Crystals that contain strontium and their calculated band gaps

The following table presents calculated values of the band gaps for 8 crystals that contain strontium. The calculations were performed in the unnamed code with HSE03. The crystal structures used in these calculations had previously been relaxed with LDA. It should be kept in mind that the mean atomic mass follows from the formula and is therefore not an outcome of the calculations.

| crystal | band gap (eV) | mean atomic mass (u) |
|---|---|---|
| BaSrTi2O6 (R3m) | 3.30 | 41.67 |
| Sr2TiSnO6 (Fm-3m) | 4.77 | 43.78 |
| BaSrTiSnO6 (F-43m) | 4.67 | 48.75 |
| SrTiSeO2 (Pmm2) | 2.07 | 49.29 |
| BaSrZr2O6 (R3m) | 4.70 | 50.34 |
| BaSrNb2O6 (Fm-3m) | 0.00 | 50.68 |
| SrTiSnPbO6 (Pmm2) | 3.91 | 55.74 |
| BaSrHf2O6 (R3m) | 5.11 | 67.79 |

The mean atomic mass does not appear to follow the band gap in any consistent way across this set of crystals. The band gap increases monotonically along BaSrTi2O6 3.30 eV, BaSrZr2O6 4.70 eV, BaSrHf2O6 5.11 eV, a series in which one element descends a group of the periodic table.